## Crystals of four elements: calculated elastic constant C33, elastic constant C44 and mean nearest-neighbour distance

What follows is a table of 15 crystals of four elements with their elastic constant C33, elastic constant C44 and mean nearest-neighbour distance, each value calculated with MACE-MPA-0 in MACE 0.3.16.

```
crystal      structure  C33 (GPa)  C44 (GPa)  mean nearest-neighbour distance (Å)
TiNb4CN4          P3m1        638      68.16                                 2.21
TaVBe2B2         P-6m2        486     284.44                                 2.04
ZrTi3CrN5         I4mm        446      93.34                                 2.07
Zr3HfCr2N6       P-3m1        437      78.11                                 2.21
ZrAlCN             R3m        421       8.37                                 2.20
HfW2CN2          P-3m1        332      72.45                                 2.19
Hf3Ta3Al2C4       P3m1        289     112.38                                 2.34
Cs2NbSbO6       P4/mmm        251      90.45                                 2.25
GaInCo2Cu2       P-6m2        248      34.86                                 2.44
Zn3TeSeS          P3m1        102      19.08                                 2.46
Zn2Hg2SeS3        P3m1        102      17.01                                 2.47
ScAgSO            P3m1         93      11.12                                 2.25
SrHfNi2Sb2         R3m         75      38.62                                 2.64
LiTa2AgSe6          R3         73       0.23                                 2.53
CaSnSO2         P4/mmm         63      26.28                                 2.31
```

Of all the crystals in the table, SrHfNi2Sb2 has the largest mean nearest-neighbour distance, at 2.64 Å, while TaVBe2B2 has the smallest, at 2.04 Å. The mean nearest-neighbour distance tends to move opposite to the elastic constant C33, in the sense that crystals whose elastic constant C33 is higher mostly have a smaller mean nearest-neighbour distance. An example that does not follow the pattern is Zn2Hg2SeS3, whose elastic constant C33 of 102 GPa exceeds the 63 GPa of CaSnSO2, while the mean nearest-neighbour distance of Zn2Hg2SeS3 (2.47 Å) is larger than that of CaSnSO2 (2.31 Å). GaInCo2Cu2 and ScAgSO go against it too, since GaInCo2Cu2 has the higher elastic constant C33 (248 GPa against 93 GPa) and yet its mean nearest-neighbour distance is larger than that of ScAgSO (2.44 Å against 2.25 Å). Calculations of this kind don't show whether all of these crystals can actually be made, and some of them exist only on paper.